We compute the minimum direct gaps of 6 crystals that contain boron with rSCAN, using VASP, and collect the results in the table. We take the crystal structures as relaxed with rev-vdW-DF2 and do not relax them again. We derive the mean atomic mass from the formula, not from the calculations.

| crystal | mean atomic mass (u) | minimum direct gap (eV) |
|---|---|---|
| B2PN (P-6m2) | 16.65 | 0.7 |
| AlBAs2 (Pmm2) | 46.91 | 0.9 |
| AlBP2 (Pmm2) | 24.93 | 1.0 |
| AlBN2 (Pmm2) | 16.45 | 3.3 |
| BN (P6_3/mmc) | 12.41 | 4.1 |
| BN (Fmm2) | 12.41 | 5.1 |

BN (Fmm2) shows the largest minimum direct gap in the table (5.1 eV), while B2PN shows the smallest (0.7 eV). Crystals with a larger minimum direct gap mostly have a lower mean atomic mass. AlBAs2 and B2PN run against this tendency: AlBAs2 has the larger minimum direct gap of the two (0.9 eV against 0.7 eV), yet its mean atomic mass, 46.91 u, is higher than that of B2PN, 16.65 u. Replacing the element by the next one down its group, as in AlBN2 3.3 eV, AlBP2 1.0 eV, AlBAs2 0.9 eV, decreases the minimum direct gap each time. For the 3 crystals that contain aluminium, the mean minimum direct gap is 1.7 eV, while the remaining crystals average 3.3 eV.